Crystals with the Heusler structure: density, mean nearest-neighbour distance and formation energy

This table gives the density, mean nearest-neighbour distance and formation energy of 13 crystals with the Heusler structure as calculated with MACE-MPA-0 in MACE. Unlike the other columns, the mean atomic mass needs no calculation. It is fixed by the chemical formula.

| crystal | density (g/cm³) | mean nearest-neighbour distance (Å) | mean atomic mass (u) | formation energy (eV/atom) |
|---|---|---|---|---|
| TmInAu2 | 13.4 | 3.01 | 169 | -0.70 |
| InAg2Au | 11.5 | 2.91 | 132 | -0.06 |
| Mn2CdHg | 9.8 | 2.86 | 106 | 0.28 |
| TiAlW2 | 11.8 | 2.72 | 111 | 0.16 |
| TiZnPt2 | 13.7 | 2.71 | 126 | -0.75 |
| CuRu2Sn | 10.6 | 2.69 | 96 | 0.09 |
| Ti2RuOs | 10.9 | 2.67 | 97 | -0.74 |
| TiTaCu2 | 10.1 | 2.67 | 89 | 0.08 |
| MnCo2Pb | 10.9 | 2.66 | 95 | 0.25 |
| AlRu2Mo | 9.4 | 2.65 | 81 | -0.30 |
| MnAlCu2 | 6.6 | 2.57 | 52 | -0.14 |
| HfBe2Co | 8.8 | 2.50 | 64 | -0.12 |
| CrBe2Co | 5.7 | 2.31 | 32 | -0.07 |

Crystals with a higher mean atomic mass tend to have a larger mean nearest-neighbour distance as well. The tendency does not hold for TiZnPt2 compared with Mn2CdHg. With 126 u its mean atomic mass is higher than the 106 u of Mn2CdHg, while its mean nearest-neighbour distance of 2.71 Å is smaller than 2.86 Å. No crystal here exceeds TmInAu2 in mean nearest-neighbour distance, which reaches 3.01 Å, and none falls below CrBe2Co, which comes to 2.31 Å.